We calculated the minimum optical phonon frequency, maximum zone-centre phonon frequency without LO shift, shear modulus and longitudinal speed of sound of 7 crystals that contain tantalum. The method was PET-OMat-S. The program was UPET 0.3.1. The results are collected in the table below.

| crystal | structure | min. optical phonon at Γ (cm⁻¹) | max. phonon at Γ, no LO shift (cm⁻¹) | shear modulus (GPa) | longitudinal speed of sound (km/s) |
|---|---|---|---|---|---|
| Ta6VSiC4 | P-6m2 | 40 | 642.6 | 93.83 | 5.338 |
| Ta2CrC2 | R-3m | 94 | 639.3 | 126.97 | 5.692 |
| TiTaCo9W | P3m1 | 100 | 279.2 | 121.40 | 5.830 |
| TaNb2Ru9 | Cmmm | 73 | 196.1 | 115.45 | 5.840 |
| Ta5MoC3N3 | Imm2 | 120 | 754.7 | 160.51 | 6.292 |
| TaCrMo2P4 | Pmm2 | 83 | 420.9 | 121.71 | 6.743 |
| TiTa2Nb3C6 | Pm | 102 | 652.2 | 169.21 | 7.411 |

Now compare the shear modulus with the longitudinal speed of sound. Crystals with a higher shear modulus mostly have a higher longitudinal speed of sound as well. This is a tendency, not a strict rule. Be careful with this trend. For Ta2CrC2, the shear modulus is 126.97 GPa and the longitudinal speed of sound is 5.692 km/s. For TaNb2Ru9, the shear modulus is 115.45 GPa and the longitudinal speed of sound is 5.840 km/s. Here the higher shear modulus comes with a longitudinal speed of sound that is lower. One caution applies here. Some of these crystals exist only on paper. Calculations of this kind do not tell us whether all of them can be made.